For 9 crystals of space group Pm that contain oxygen, the density and minimum optical phonon frequency were calculated with PET-OMAD-S using UPET 0.3.1, and the results are collected below.

| crystal | density (g/cm³) | min. optical phonon at Γ (cm⁻¹) |
|---|---|---|
| Ta2NbPO10 | 5.94 | -472.2 |
| TaNbO5 | 6.09 | -151.7 |
| Nb2BiSbO10 | 5.70 | -64.7 |
| Co2Sb2SO | 7.48 | 78.1 |
| TiRuW2O8 | 8.28 | 95.2 |
| Li6WSiO8 | 3.76 | 117.8 |
| Li6MoSiO8 | 2.90 | 131.9 |
| ZrSi2GeO8 | 5.12 | 141.4 |
| Li6CrSiO8 | 2.54 | 145.5 |

In general, where the minimum optical phonon frequency is higher, the density is lower, with some exceptions. TiRuW2O8 and Ta2NbPO10 go against this: TiRuW2O8 has a minimum optical phonon frequency of 95.2 cm⁻¹ and Ta2NbPO10 one of -472.2 cm⁻¹, but the density is 8.28 g/cm³ for TiRuW2O8 and 5.94 g/cm³ for Ta2NbPO10, so that of TiRuW2O8 is higher. In the series Li6CrSiO8 2.54 g/cm³, Li6MoSiO8 2.90 g/cm³, Li6WSiO8 3.76 g/cm³, only one element changes, moving down its group, and the density goes up at every step.

Imaginary phonon frequencies are shown in the table as negative numbers. Such a frequency means this form of the structure is not stable.